## Calculated transverse speed of sound and formation energy of crystals of four elements

Below are the transverse speed of sound and formation energy of 18 crystals of four elements. All values come from PET-MAD-S 1.6 calculations run in UPET.

```json
[
  {"crystal": "HfTi2VN4", "structure": "Pmm2", "transverse speed of sound (km/s)": 4.763, "formation energy (eV/atom)": -1.73},
  {"crystal": "Si3Ge2SnN8", "structure": "Pm", "transverse speed of sound (km/s)": 4.343, "formation energy (eV/atom)": -0.59},
  {"crystal": "Hf2NbVN4", "structure": "P-6m2", "transverse speed of sound (km/s)": 4.087, "formation energy (eV/atom)": -1.57},
  {"crystal": "Hf2Nb3CN4", "structure": "Cm", "transverse speed of sound (km/s)": 3.651, "formation energy (eV/atom)": -1.40},
  {"crystal": "Hf3TiAl2C2", "structure": "P-3m1", "transverse speed of sound (km/s)": 3.604, "formation energy (eV/atom)": -0.79},
  {"crystal": "MgZn2C3N6", "structure": "C2/m", "transverse speed of sound (km/s)": 3.334, "formation energy (eV/atom)": -0.38},
  {"crystal": "Ca2Mg4As3N", "structure": "Cm", "transverse speed of sound (km/s)": 3.230, "formation energy (eV/atom)": -0.99},
  {"crystal": "ZrTa2NbSi2", "structure": "Fmm2", "transverse speed of sound (km/s)": 3.201, "formation energy (eV/atom)": -0.66},
  {"crystal": "Mg3Zn3SeS5", "structure": "P3m1", "transverse speed of sound (km/s)": 2.791, "formation energy (eV/atom)": -1.31},
  {"crystal": "AlIn2AsP2", "structure": "P3m1", "transverse speed of sound (km/s)": 2.697, "formation energy (eV/atom)": -0.45},
  {"crystal": "Zn3Cd3Se2S4", "structure": "P3m1", "transverse speed of sound (km/s)": 2.100, "formation energy (eV/atom)": -0.85},
  {"crystal": "Mg5HgTe3S3", "structure": "P3m1", "transverse speed of sound (km/s)": 2.038, "formation energy (eV/atom)": -1.09},
  {"crystal": "Hf2Pt2SeS7", "structure": "Cm", "transverse speed of sound (km/s)": 1.919, "formation energy (eV/atom)": -1.03},
  {"crystal": "Mg2BeCd4Se7", "structure": "R3m", "transverse speed of sound (km/s)": 1.909, "formation energy (eV/atom)": -0.94},
  {"crystal": "Li2AlGaTe4", "structure": "I-4", "transverse speed of sound (km/s)": 1.821, "formation energy (eV/atom)": -0.82},
  {"crystal": "Cd8Te4SeS3", "structure": "P3m1", "transverse speed of sound (km/s)": 1.514, "formation energy (eV/atom)": -0.65},
  {"crystal": "Sr2Pb2Bi3Cl3", "structure": "Cm", "transverse speed of sound (km/s)": 1.135, "formation energy (eV/atom)": -1.23},
  {"crystal": "Na2CdAu4S4", "structure": "Ibam", "transverse speed of sound (km/s)": 0.972, "formation energy (eV/atom)": -0.62}
]
```

The transverse speed of sound is highest for HfTi2VN4 (4.763 km/s) and lowest for Na2CdAu4S4 (0.972 km/s). Sorting the crystals by formation energy reveals no clear pattern in the transverse speed of sound. The mean transverse speed of sound is 3.901 km/s for the 6 crystals that contain nitrogen and 2.142 km/s for the others.

Whether each of these crystals can be made is not shown by such calculations. Some exist only on paper.